**Calculated density, mean nearest-neighbour distance and Fermi velocity for crystals that contain sulfur**

The table lists the density, mean nearest-neighbour distance and Fermi velocity of 6 crystals that contain sulfur, calculated with PBEsol in VASP.

```
crystal            density (g/cm³)  mean nearest-neighbour distance (Å)  mean Fermi velocity (×10⁵ m/s)
ZnNiS2 (C2/m)                  5.0                                2.222                             3.0
GaCuSeS (P3m1)                 5.0                                2.299                             2.4
BeHgS2 (P4/mmm)                6.6                                2.570                             6.8
RbSmS2 (R-3m)                  4.5                                2.924                             0.6
MnWSeS (P3m1)                  9.7                                2.446                             3.6
NaS (zinc blende)              1.5                                2.706                             1.2
```

Of the crystals in the table, MnWSeS has the highest density (9.7 g/cm³) and NaS the lowest density (1.5 g/cm³). Where the density is higher, the Fermi velocity is usually higher too. The trend does not hold for RbSmS2 and NaS. Although the density of RbSmS2 is higher (4.5 g/cm³ compared with 1.5 g/cm³), its Fermi velocity is lower, at 0.6 ×10⁵ m/s against 1.2 ×10⁵ m/s.